We calculated the density, volume per atom and density of states near the Fermi level of 12 crystals of three elements with optB88-vdW in SIESTA 5.4.2, and the results are listed below.

| crystal | structure | density (g/cm³) | volume per atom (Å³) | DOS within 0.2 eV of the Fermi level (states/eV per atom) |
|---|---|---|---|---|
| Hf3Te2Se4 | P3m1 | 7.4 | 27.5 | 0.13 |
| TiTeSe | P-6m2 | 5.6 | 25.3 | 0.52 |
| LuZnSn | half-Heusler | 8.6 | 23.2 | 0.56 |
| Rb2Sn2O5 | P4/mmm | 5.3 | 17.1 | 0.15 |
| Li2GaAu | F-43m | 7.6 | 15.2 | 0.30 |
| Zr2SN | P4/mmm | 6.2 | 15.2 | 0.55 |
| AlCu6Pb | Pmm2 | 9.0 | 14.2 | 0.29 |
| TiAl2Ru3 | P-3m1 | 8.0 | 14.1 | 0.63 |
| HfTaC2 | P-6m2 | 11.4 | 14.0 | 0.29 |
| ZrHfC2 | P4/mmm | 9.5 | 12.9 | 0.14 |
| AlCu6Ge | Pmm2 | 7.9 | 12.7 | 0.29 |
| TaMoN2 | Imm2 | 11.9 | 10.6 | 0.36 |

Sorting by density of states near the Fermi level leaves the volume per atom scattered without a clear pattern. The mean density of states near the Fermi level is 0.19 states/eV per atom among the 3 crystals that contain hafnium, compared with 0.41 states/eV per atom among the rest.